### Crystals of space group P2_1/c: calculated formation energy, minimum optical phonon frequency and electronic permittivity

Calculations with r2SCAN in the unnamed code supply the formation energy, minimum optical phonon frequency and electronic permittivity of the 8 crystals of space group P2_1/c gathered in the following table. The mean atomic mass is given by the chemical formula alone and was not calculated.

| crystal | formation energy (eV/atom) | min. optical phonon at Γ (cm⁻¹) | mean atomic mass (u) | electronic relative permittivity |
|---|---|---|---|---|
| SiGeO4 | -2.3297 | 178.89 | 27 | 4.29 |
| MgSc2GeO6 | -3.0662 | 115.80 | 28 | 4.22 |
| ZrSiO4 | -3.1350 | -97.46 | 31 | 4.33 |
| ZrO2 | -3.7473 | 101.91 | 41 | 4.85 |
| NbSbO4 | -2.2597 | 47.40 | 46 | 5.22 |
| HfO2 | -3.8021 | 112.69 | 70 | 4.54 |
| BaSnS2 | -1.5270 | 25.41 | 80 | 6.28 |
| HfS2 | -1.7320 | 73.71 | 81 | 9.43 |

Across the table, the electronic permittivity is highest for HfS2 (9.43) and lowest for MgSc2GeO6 (4.22). Broadly, the electronic permittivity and the mean atomic mass move in the same direction: the higher the one, the higher the other, with some exceptions. One exception is SiGeO4: its electronic permittivity is higher than that of MgSc2GeO6 (4.29 against 4.22), yet its mean atomic mass, 27 u, is lower than that of MgSc2GeO6, 28 u. Imaginary phonon frequencies appear in the table with a negative sign. Their presence implies that the structure is not stable in this form.